## A table of volume per atom and density for crystals that contain boron

Here we compare 12 crystals that contain boron by their volume per atom and density. Every value comes from an r2SCAN+D3(BJ)-ATM calculation in the unnamed plane-wave code.

| crystal | structure | volume per atom (Å³) | density (g/cm³) |
|---|---|---|---|
| ScBN2 | R-3m | 8.30 | 4.19 |
| B2AsN | P-4m2 | 9.47 | 4.84 |
| NaMgBO3 | C2/c | 9.79 | 3.00 |
| Sc3B5N8 | P3m1 | 10.13 | 3.08 |
| MoB | Cmcm | 10.23 | 8.66 |
| LiHgB2C2 | P-3m1 | 10.41 | 6.73 |
| GaB5AsN5 | P1 | 12.40 | 3.00 |
| AlB5AsN5 | Cm | 12.47 | 2.51 |
| B2AsP | P-4m2 | 12.52 | 4.23 |
| Al4B4As3PN4 | P-6m2 | 15.57 | 3.09 |
| B6Sb5P | P31m | 16.64 | 5.86 |
| CuBSe2 | I-42d | 16.71 | 5.77 |

This set of crystals reveals no clear connection between the density and the volume per atom. A crystal's density equals its mean atomic mass over its volume per atom. If the mass is in u and the volume in Å³, a factor of 1.6605 converts the result to g/cm³. Sc3B5N8 and Al4B4As3PN4 have nearly the same density, 3.08 g/cm³ and 3.09 g/cm³, but clearly different volumes per atom, 10.13 Å³ and 15.57 Å³.